# Minimum optical phonon frequency and lattice parameter a of crystals of space group I-4m2 that contain selenium

The table lists the minimum optical phonon frequency and lattice parameter a of 7 crystals of space group I-4m2 that contain selenium, calculated with SevenNet-l3i5 in SevenNet 0.13.0.

| crystal | min. optical phonon at Γ (cm⁻¹) | a (Å) |
|---|---|---|
| MgCd2Se2S | 51 | 4.29 |
| BeCd2Se2S | 44 | 4.02 |
| Zn5Te4Se | 42 | 4.32 |
| MgHg2Te2Se | 25 | 4.61 |
| CdHg2Te2Se | 24 | 4.63 |
| GeSb2Te2Se2 | -102 | 6.00 |
| GeBi2Te2Se2 | -102 | 6.10 |

Averaged over the 3 crystals that contain cadmium, the minimum optical phonon frequency is 40 cm⁻¹. The remaining crystals average -34 cm⁻¹. Crystals with a higher minimum optical phonon frequency tend to have a smaller lattice parameter a. An exception appears when MgCd2Se2S is compared with BeCd2Se2S. With a minimum optical phonon frequency of 51 cm⁻¹ against 44 cm⁻¹, MgCd2Se2S has the higher minimum optical phonon frequency, while its lattice parameter a (4.29 Å) is larger than that of BeCd2Se2S (4.02 Å). Any negative entry in the phonon table represents an imaginary frequency. This signals that the structure is not stable in the form considered.